Worked example: shear modulus, bulk modulus, lattice parameter b and refractive index of crystals of space group P2/m

Consider 13 crystals of space group P2/m. For each of them, shear modulus, bulk modulus, lattice parameter b and refractive index were calculated with PBE+D3(BJ), using VASP 6.6.1, and the results are collected in the table.

```
crystal   shear modulus (GPa)  bulk modulus (GPa)  b (Å)  long-wavelength refractive index
MgZnCl4                  12.4                  24   3.58                              1.80
MgZnI4                   10.4                  19   4.07                              2.26
ScAgBr4                   6.9                  17   3.89                              2.14
Mg2Br3Cl                 11.7                  20   3.77                              1.81
MgCdCl4                  11.2                  22   3.73                              1.78
ScAgCl4                   5.7                  17   3.73                              1.94
MgZnH4O4                 38.0                  59   3.18                              1.73
AgSbBr4                   6.7                  16   4.06                              2.37
ZnCdCl4                  10.9                  23   3.70                              1.87
CaMgCl4                  11.3                  21   3.84                              1.69
CaZnCl4                  10.6                  21   3.81                              1.78
MgZnBr4                  11.5                  22   3.78                              1.97
SnPb3I8                   6.4                  13   4.53                              2.48
```

Of all entries, SnPb3I8 shows the highest refractive index (2.48), while CaMgCl4 shows the lowest (1.69). As a rule, though not without exceptions, a higher refractive index goes with a lower bulk modulus in this table. Against the tendency, MgZnCl4 combines a higher refractive index than CaMgCl4 (1.80 against 1.69) with a bulk modulus that is higher (24 GPa against 21 GPa). ZnCdCl4 and CaZnCl4 do not follow the tendency either. Here ZnCdCl4 has the higher refractive index, at 1.87 against 1.78 for CaZnCl4, while its bulk modulus is higher, with 23 GPa against 21 GPa.